# Computed maximum shift of a host atom, density of states near the Fermi level and outward shift of the neighbours for a set of point defects in crystals that contain zirconium

Calculated maximum shift of a host atom, density of states near the Fermi level and outward shift of the neighbours are given below for 16 point defects in crystals that contain zirconium. All values were obtained with PBEsol using VASP 6.6.1.

```
crystal   crystal structure                                                                       defect  max. shift of a host atom (Å)  DOS within 0.4 eV of the Fermi level (states/eV per atom)  mean outward shift of neighbours (Å)
ZrNb2           cubic Laves                                                 Nb vacancy, cell of 23 atoms                          0.406                                                       1.28                                -0.350
ZrHf                WC type  Zr-on-Hf antisite, +3% biaxial strain in the (0001) plane, cell of 36 atoms                          0.012                                                       1.04                                 0.010
Zr2Al              P6_3/mmc                                                 Al vacancy, cell of 35 atoms                          0.353                                                       1.01                                -0.041
ZrNi2           cubic Laves                                          Ni-on-Zr antisite, cell of 24 atoms                          0.336                                                       0.89                                -0.051
ZrCo2Si2             I4/mmm                                                 Co vacancy, cell of 24 atoms                          0.253                                                       0.58                                -0.251
Zr2CuSb3              P-4m2                                                 Zr vacancy, cell of 23 atoms                          0.203                                                       0.57                                -0.027
ZrMoN2                P-6m2                                          Mo-on-Zr antisite, cell of 32 atoms                          0.244                                                       0.45                                -0.085
ZrTiNbN3               I4mm                                          Nb-on-Zr antisite, cell of 30 atoms                          0.037                                                       0.42                                -0.013
ZrTiN2                 R-3m                                          Zr-on-Ti antisite, cell of 28 atoms                          0.058                                                       0.38                                 0.057
ZrZn2Ga              P4/mmm                                          Zn-on-Zr antisite, cell of 32 atoms                          0.059                                                       0.37                                -0.044
ZrNbN2                P-6m2                                          Nb-on-Zr antisite, cell of 36 atoms                          0.034                                                       0.36                                -0.031
ZrN               rock salt                                                 Zr vacancy, cell of 31 atoms                          0.060                                                       0.32                                 0.060
ZrHfAs4              Pmn2_1                   As vacancy (next to 2 As, 2 Hf and 3 Zr), cell of 23 atoms                          0.111                                                       0.30                                 0.012
ZrTa2C3              I4/mmm                          C vacancy (next to 2 Ta and 4 Zr), cell of 29 atoms                          0.158                                                       0.30                                 0.071
MgZrInC               P-6m2                                          In-on-Mg antisite, cell of 32 atoms                          0.055                                                       0.27                                 0.024
Zr6CN5                P-3m1                                   Zr vacancy (site 3 of 3), cell of 35 atoms                          0.090                                                       0.27                                 0.085
```

The Co vacancy in ZrCo2Si2 and the Zr vacancy in Zr2CuSb3 have almost the same density of states near the Fermi level (0.58 states/eV per atom and 0.57 states/eV per atom) but clearly different values of outward shift of the neighbours (-0.251 Å and -0.027 Å). Where the density of states near the Fermi level is higher, the outward shift of the neighbours is usually smaller, although the relation is not strict. Compare the Zr-on-Hf antisite in ZrHf and the Mo-on-Zr antisite in ZrMoN2: the density of states near the Fermi level is higher for the Zr-on-Hf antisite in ZrHf (1.04 states/eV per atom as opposed to 0.45 states/eV per atom), yet the outward shift of the neighbours of the Zr-on-Hf antisite in ZrHf is larger, at 0.010 Å against -0.085 Å. Another exception is the Zr vacancy in Zr2CuSb3, whose density of states near the Fermi level of 0.57 states/eV per atom is higher than the 0.37 states/eV per atom of the Zn-on-Zr antisite in ZrZn2Ga, while its outward shift of the neighbours of -0.027 Å is nonetheless larger than that of the Zn-on-Zr antisite in ZrZn2Ga, which is -0.044 Å. Splitting the table, the 3 crystals that contain carbon give a mean density of states near the Fermi level of 0.28 states/eV per atom, while the others give 0.61 states/eV per atom.